## Outward shift of the neighbours and defect formation energy across point defects in crystals that contain barium

This table covers 12 point defects in crystals that contain barium. It shows outward shift of the neighbours and defect formation energy. These were computed with PBE, using VASP.

| crystal | crystal structure | defect | mean outward shift of neighbours (Å) | defect formation energy (eV) |
|---|---|---|---|---|
| BaSnO3 | cubic perovskite | Sn vacancy, cell of 39 atoms | 0.12 | 9.616 |
| Ba2SrTi3O9 | P4mm | Ba vacancy (site 2 of 2), cell of 29 atoms | 0.01 | 8.516 |
| Ba2ZrTiO6 | Fm-3m | Ba vacancy, cell of 39 atoms | 0.07 | 8.319 |
| Ba2LaTaCu2O8 | P4/mmm | Ba vacancy, cell of 27 atoms | 0.05 | 7.246 |
| BaS | rock salt | Ba vacancy, cell of 31 atoms | 0.17 | 7.015 |
| BaPbSO6 | F-43m | Ba vacancy, cell of 35 atoms | 0.21 | 6.593 |
| Ba2TaBiO6 | I4/m | Ba vacancy, cell of 29 atoms | 0.14 | 6.423 |
| BaCaTi2O6 | Amm2 | O vacancy (3-fold site), cell of 29 atoms | 0.03 | 4.998 |
| BaTiO3 | C222_1 | O vacancy (site 5 of 5), cell of 29 atoms | 0.12 | 4.831 |
| Ba2NbSnO6 | P4/mmm | Ba vacancy, cell of 29 atoms | 0.07 | 2.773 |
| Ba5Al5Pb | P-6m2 | Al vacancy (4-fold site), cell of 32 atoms | -0.06 | 1.427 |
| BaTiTe2H2 | Pmm2 | H vacancy (2-fold site), +0.75% biaxial strain in the (100) plane, cell of 23 atoms | 0.31 | -0.196 |

Outward shift of the neighbours does not tell us much about defect formation energy here. There is no clear pattern. The largest outward shift of the neighbours in the table belongs to the H vacancy in BaTiTe2H2. The smallest belongs to the Al vacancy in Ba5Al5Pb.

The defects are neutral. Their energies are for atoms exchanged with the pure elements.